### Crystals that contain titanium: transverse speed of sound, shear modulus and volume per atom

Calculations with MACE-MPA-0 in MACE gave the transverse speed of sound, shear modulus and volume per atom shown here for 7 crystals that contain titanium.

| crystal | structure | transverse speed of sound (km/s) | shear modulus (GPa) | volume per atom (Å³) |
|---|---|---|---|---|
| HfTiPb2O6 | Imm2 | 2.37 | 49.92 | 13.8 |
| Ti3NbO8 | Pmm2 | 3.02 | 25.35 | 18.1 |
| BaSrTiNbO6 | F-43m | 3.94 | 88.98 | 13.4 |
| Ti2NbCN2 | P3m1 | 5.10 | 161.68 | 10.2 |
| Ti2NbN3 | Cmcm | 4.52 | 130.43 | 10.0 |
| Ti3NbO8 | Cm | 3.53 | 48.98 | 12.8 |
| HfTiMo2O8 | P2 | 2.42 | 33.02 | 13.4 |

The largest volume per atom in the table belongs to Ti3NbO8 (Pmm2) (18.1 Å³), the smallest volume per atom to Ti2NbN3 (10.0 Å³). Where the volume per atom is larger, the transverse speed of sound is mostly lower. The tendency does not hold in every case. Compare Ti3NbO8 (Pmm2) and HfTiPb2O6: the former has the larger volume per atom (18.1 Å³ against 13.8 Å³), but its transverse speed of sound is higher (3.02 km/s against 2.37 km/s).